## Computed shear modulus and elastic constant C33 across crystals of space group P-3m1

The table below lists the shear modulus and elastic constant C33 of 8 crystals of space group P-3m1, all calculated with PET-OMat-S+D3(BJ) in UPET.

| crystal | shear modulus (GPa) | C33 (GPa) |
|---|---|---|
| SnSeS | 16.72 | 18.3 |
| ZrSnSe2S2 | 24.10 | 38.9 |
| In2SeS | 16.43 | 39.6 |
| Al2S3 | 29.29 | 56.5 |
| Sc2Zn2S5 | 30.72 | 84.1 |
| CaMg2S3 | 50.04 | 141.9 |
| Gd2O3 | 44.50 | 160.1 |
| Lu2O3 | 53.45 | 188.2 |

A tendency can be seen for the elastic constant C33 to be higher in crystals whose shear modulus is higher. For SnSeS and In2SeS the tendency does not hold. With 16.72 GPa, the shear modulus of SnSeS is higher than the 16.43 GPa of In2SeS, yet its elastic constant C33, 18.3 GPa, is lower than 39.6 GPa. The shear modulus spans from 16.43 GPa for In2SeS up to 53.45 GPa for Lu2O3.